# Crystals that contain iron: maximum atomic spin moments

Below are maximum atomic spin moments for 19 crystals that contain iron. These are calculated values, obtained with SCAN in VASP. The crystal structures were relaxed beforehand with PBEsol. Mean atomic mass comes from the chemical formula, not from the calculations.

```
crystal	structure	mean atomic mass (u)	max. spin moment of an atom (μB)
Fe2CoNi2Pt3	Pmm2	109.16	3.3
Fe3WSb4	P2/m	104.80	2.4
Fe2PdPt	Pmmm	103.30	3.2
FePd3	Pmmm	93.78	3.4
FeTe	NiAs type	91.72	2.1
Fe2NiPt	P2/m	91.37	3.0
Fe2AsI	R3m	78.38	2.8
SrHfFe4Ge4	C2/m	78.00	2.4
KFeSe2	C2/c	63.22	3.2
CaFePbBiO6	F-43m	60.81	2.8
AlFeBi2O6	R3	59.68	4.1
FeNi3	Pmmm	57.98	3.0
FeCu6GeS8	F-43m	47.89	3.2
BaFe2SnO6	R3	46.37	4.0
AlFe2	cubic Laves	46.22	2.2
TaNbFe2O8	Imm2	42.79	4.2
LaAl2FeO6	I-42m	34.47	4.0
Fe3NiB4	Pmn2_1	33.68	1.7
FePO4	P3_121	25.14	4.1
```

For these crystals, the maximum atomic spin moment and the mean atomic mass appear unrelated. The largest maximum atomic spin moment is found for TaNbFe2O8, with 4.2 μB. The smallest is found for Fe3NiB4, with 1.7 μB. The 6 crystals that contain oxygen have a mean maximum atomic spin moment of 3.9 μB. The others have a mean of 2.8 μB.